We ran r2SCAN+D3(BJ) calculations in VASP for 9 crystals of four elements. The table gives the resulting band gap and Poisson's ratio for each of them.

\begin{tabular}{lrrr}
\hline
crystal & structure & band gap (eV) & Poisson's ratio \\
\hline
Al3BSb2As2 & Amm2 & 0.208 & 0.246 \\
Si4GeSnC2 & I-4 & 0.370 & 0.206 \\
AlGaInAs3 & P3m1 & 0.693 & 0.265 \\
Al3InSb2As2 & Amm2 & 0.696 & 0.269 \\
SiGeBi2Te6 & P31m & 0.786 & 0.266 \\
Al4Ga2Sb3As3 & Pm & 0.805 & 0.257 \\
AlGaIn2P4 & P3m1 & 1.238 & 0.280 \\
Cd2AsPSe6 & R3 & 1.469 & 0.259 \\
RbKGeF6 & P3m1 & 7.090 & 0.281 \\
\hline
\end{tabular}

As a rule, though not without exceptions, a crystal with a larger band gap in this table also has a higher Poisson's ratio. Not every crystal fits, though. Cd2AsPSe6 has a band gap of 1.469 eV against 0.696 eV for Al3InSb2As2, but its Poisson's ratio, at 0.259, is lower than the 0.269 of Al3InSb2As2. We also see an exception in Al4Ga2Sb3As3 compared with AlGaInAs3. At 0.805 eV, Al4Ga2Sb3As3 has a larger band gap than AlGaInAs3 (0.693 eV), but a lower Poisson's ratio (0.257 against 0.265). At the top of the range, the Poisson's ratio of RbKGeF6 is highest, at 0.281. At the bottom sits Si4GeSnC2, with 0.206.